What follows is a table of distance to the site's neighbours and change in volume per atom for 19 point defects in crystals that contain antimony, computed with CP2K 2026.2 at the LDA level.

| crystal | crystal structure | defect | mean distance to neighbours (Å) | change in volume (%) |
|---|---|---|---|---|
| Al4Sb2AsP | R3m | Ge-doped, cell of 32 atoms | 2.4372 | 0.56 |
| Ge2BiSbTe5 | R3m | 25% Cu | 2.5014 | -1.32 |
| Zr3Ni3Sb4 | I-43d | 6.25% Sn | 2.5108 | 0.05 |
| CoSb3 | Im-3 | 12.5% Ni | 2.5267 | 0.75 |
| In6SbAs4P | R3 | Si-doped, cell of 24 atoms | 2.5439 | -0.61 |
| GaInSbAs | R3m | 14.3% Zn, +1.5% biaxial strain in the (0001) plane | 2.5749 | 0.15 |
| Sb | R-3m | Co-doped, cell of 32 atoms | 2.6236 | -3.78 |
| NiCuSb2 | P-3m1 | 11.1% Al | 2.6799 | 1.85 |
| GaSb | wurtzite | 12.5% Ge | 2.6848 | 1.12 |
| Al2GaIn2Sb5 | Cm | 16.7% Hg | 2.7452 | -0.40 |
| InSb | wurtzite | 4.17% Cd | 2.7581 | -0.50 |
| SbSBr | Pnma | Cl-doped, cell of 24 atoms | 2.8037 | -0.62 |
| GeSb2Te4 | R3m | 25% Mg | 2.8245 | 0.18 |
| Mg4InSb | R-3m | Ge-doped, cell of 24 atoms | 2.8357 | -2.71 |
| Ga2In3Sb4As | R3m | 11.1% Pb | 2.8410 | 0.94 |
| SnBiSbTe4 | R3m | Zr-doped, cell of 28 atoms | 2.9157 | -0.62 |
| Ga2InBi2Sb | P3m1 | Pb-doped, cell of 24 atoms | 2.9344 | 2.81 |
| GeSb2Te3S | R3m | Cl-doped, cell of 28 atoms | 2.9403 | 1.24 |
| GeSb2Te2Se2 | R3m | Cl-doped, cell of 28 atoms | 3.0344 | 0.42 |

The change in volume per atom ranges from -3.78 % for Co-doped Sb up to 2.81 % for Pb-doped Ga2InBi2Sb. In this table, the change in volume per atom and the distance to the site's neighbours show no clear relation to each other.